Crystals that contain copper: densities of states near the Fermi level

The table below gives calculated densities of states near the Fermi level for 7 crystals that contain copper, obtained with PBE as implemented in SIESTA. The calculations use structures previously relaxed with a different method, PBEsol. The column giving mean atomic mass is obtained from each formula and is not an outcome of the calculations.

| crystal | structure | mean atomic mass (u) | DOS within 0.2 eV of the Fermi level (states/eV per atom) |
|---|---|---|---|
| ZnCu5 | P-3m1 | 63.85 | 0.29 |
| Al3Cu2 | R-3m | 41.61 | 0.32 |
| NiCu2Ag3Sn2 | Pm | 93.35 | 0.36 |
| Ni2Cu5 | C2/m | 62.16 | 0.52 |
| NiCu2Ag | P2_1/m | 73.41 | 0.53 |
| CoNi3Cu2Sn2 | Pm | 74.94 | 0.72 |
| Co4NiCu5 | P4/mmm | 61.22 | 0.94 |

Across the set, density of states near the Fermi level ranges from 0.29 states/eV per atom for ZnCu5 to 0.94 states/eV per atom for Co4NiCu5. There is no discernible trend connecting mean atomic mass with density of states near the Fermi level in this set.